### Elastic constant C11 and density across crystals that contain zinc

Here are 7 crystals that contain zinc with their elastic constant C11 and density. The values come from LDA calculations run in SIESTA.

| crystal | C11 (GPa) | density (g/cm³) |
|---|---|---|
| ZnCo (CsCl type) | 268.50 | 9.5 |
| ZnCdO2 (P-4m2) | 185.73 | 6.5 |
| TiZn3 (Cu3Au type) | 165.64 | 7.5 |
| ZnHgS2 (P6_3mc) | 95.33 | 6.2 |
| ZnO (zinc blende) | 189.69 | 5.9 |
| Zn2AsBr (R3m) | 88.64 | 5.0 |
| Zn2TeSe (P3m1) | 90.31 | 5.6 |

Going up in elastic constant C11, the density mostly goes up as well: a higher elastic constant C11 tends to come with a higher density. ZnO and TiZn3 go against it. The elastic constant C11 of ZnO is higher than that of TiZn3 (189.69 GPa and 165.64 GPa), but the density of ZnO is lower: 5.9 g/cm³ compared with 7.5 g/cm³. The highest density here belongs to ZnCo, at 9.5 g/cm³. The lowest density belongs to Zn2AsBr, at 5.0 g/cm³.

With LDA, volumes are usually a bit smaller than measured ones, and densities correspondingly a bit high.